# Point defects in crystals that contain silicon: distance to the site's neighbours and change in volume per atom

Here are 15 point defects in crystals that contain silicon with their distance to the site's neighbours and change in volume per atom. These values come from PBEsol calculations run in SIESTA.

<table>
<tr><th>crystal</th><th>crystal structure</th><th>defect</th><th>mean distance to neighbours (Å)</th><th>change in volume (%)</th></tr>
<tr><td>BaSi2</td><td>CdI2 type</td><td>Sr-doped, cell of 27 atoms</td><td>3.2405</td><td>−0.708</td></tr>
<tr><td>ZnSiN2</td><td>P3m1</td><td>25% In, −0.75% biaxial strain in the (0001) plane</td><td>2.0990</td><td>2.892</td></tr>
<tr><td>Si3Bi2O9</td><td>P6_3/m</td><td>Se-doped, cell of 28 atoms</td><td>2.2609</td><td>7.638</td></tr>
<tr><td>Si7Sn</td><td>R3m</td><td>3.57% Al</td><td>2.4732</td><td>0.611</td></tr>
<tr><td>WSi2</td><td>P6_222</td><td>16.7% Sn</td><td>2.7240</td><td>8.032</td></tr>
<tr><td>SiO2</td><td>P6_322</td><td>H-doped, cell of 36 atoms</td><td>1.8113</td><td>1.299</td></tr>
<tr><td>Sr3SiO</td><td>Pnma</td><td>12.5% P</td><td>2.7805</td><td>4.401</td></tr>
<tr><td>SiC</td><td>R3m</td><td>14.3% Al</td><td>2.0004</td><td>2.297</td></tr>
<tr><td>CoNi4Si10</td><td>Immm</td><td>5% In</td><td>2.6336</td><td>2.359</td></tr>
<tr><td>Pt2Si</td><td>I4/mmm</td><td>Co-doped, cell of 24 atoms</td><td>2.6328</td><td>−1.735</td></tr>
<tr><td>SiGeSn2</td><td>P-4m2</td><td>25% Sb</td><td>2.8564</td><td>3.572</td></tr>
<tr><td>Mg2Si</td><td>antifluorite</td><td>P-doped, cell of 24 atoms</td><td>2.7816</td><td>−0.948</td></tr>
<tr><td>SiGe</td><td>P-3m1</td><td>Ga-doped, −1.2% biaxial strain in the (0001) plane, cell of 32 atoms</td><td>2.3833</td><td>0.503</td></tr>
<tr><td>LaFeSi</td><td>P4/nmm</td><td>Ni-doped, cell of 24 atoms</td><td>2.3487</td><td>−0.130</td></tr>
<tr><td>SiGe7</td><td>P3m1</td><td>3.57% Ga</td><td>2.4319</td><td>−0.219</td></tr>
</table>

In this set, Sr-doped BaSi2 has the largest distance to the site's neighbours, 3.2405 Å, and H-doped SiO2 the smallest, 1.8113 Å. If you compare the distance to the site's neighbours column with the change in volume per atom column, there is no clear pattern between them in this set. Compare Sr3SiO with 12.5% P and P-doped Mg2Si. Their distance to the site's neighbours is almost equal, 2.7805 Å and 2.7816 Å, while the change in volume per atom is 4.401 % for Sr3SiO with 12.5% P and −0.948 % for P-doped Mg2Si.